## Results for crystals of space group P3m1 that contain selenium: bulk modulus and elastic constant C33

I have now computed bulk modulus and elastic constant C33 for 8 crystals of space group P3m1 that contain selenium with MACE-MPA-0, running MACE, and the results are collected in the following table.

\begin{tabular}{lrr}
\hline
crystal & bulk modulus (GPa) & C33 (GPa) \\
\hline
MgSnPbSe3 & 49.81 & 79.86 \\
MgZn2CdSe4 & 48.11 & 90.87 \\
Mg2Cd4Se3S3 & 46.20 & 76.36 \\
GaAuSe2 & 45.98 & 84.47 \\
Hg6TeSe4S & 39.50 & 65.17 \\
TlAgSe2 & 37.61 & 64.84 \\
MgHgTeSe & 37.58 & 65.51 \\
Mg8Hg4Te7Se4S & 35.89 & 59.17 \\
\hline
\end{tabular}

The bulk modulus ranges from 35.89 GPa for Mg8Hg4Te7Se4S to 49.81 GPa for MgSnPbSe3. Broadly, a crystal with a higher elastic constant C33 also has a higher bulk modulus in these results. The trend does not hold for MgZn2CdSe4 and MgSnPbSe3. Although the elastic constant C33 of MgZn2CdSe4 is higher (90.87 GPa compared with 79.86 GPa), its bulk modulus of 48.11 GPa is lower than the 49.81 GPa of MgSnPbSe3. I split the table: the mean bulk modulus is 37.66 GPa for the 3 crystals that contain tellurium and 45.54 GPa for the remaining ones.